**Calculated values of bulk modulus, density and maximum zone-centre phonon frequency without LO shift across crystals that contain palladium**

The table below lists the bulk modulus, density and maximum zone-centre phonon frequency without LO shift of 8 crystals that contain palladium, calculated with MACE-MPA-0 in MACE.

| crystal | structure | bulk modulus (GPa) | density (g/cm³) | max. phonon at Γ, no LO shift (cm⁻¹) |
|---|---|---|---|---|
| CuPdSn2 | P-3m1 | 81.37 | 8.421 | 197.52 |
| AuPdSn6Bi2 | C2 | 48.35 | 8.950 | 127.88 |
| FeCoNi5Pd | P4/mmm | 206.38 | 9.128 | 251.11 |
| FeCoNiPd | Pmmm | 181.04 | 9.275 | 234.89 |
| MnCoPd2 | Cm | 137.14 | 9.508 | 197.07 |
| Co2NiPd | Cmmm | 194.56 | 9.596 | 259.50 |
| CuPdSnBi | P3m1 | 74.05 | 9.709 | 188.43 |
| Pd5Re3 | Pmm2 | 222.99 | 15.118 | 197.97 |

On the whole, the bulk modulus tends to rise with the maximum zone-centre phonon frequency without LO shift. Compare Co2NiPd with Pd5Re3: the former has the higher maximum zone-centre phonon frequency without LO shift, at 259.50 cm⁻¹ against 197.97 cm⁻¹, but its bulk modulus of 194.56 GPa is lower than the 222.99 GPa of Pd5Re3.

A near-identical maximum zone-centre phonon frequency without LO shift, 197.52 cm⁻¹ for CuPdSn2 and 197.97 cm⁻¹ for Pd5Re3, does not bring a similar bulk modulus. The values are 81.37 GPa and 222.99 GPa. The highest bulk modulus in the table belongs to Pd5Re3, at 222.99 GPa, and the lowest to AuPdSn6Bi2, at 48.35 GPa.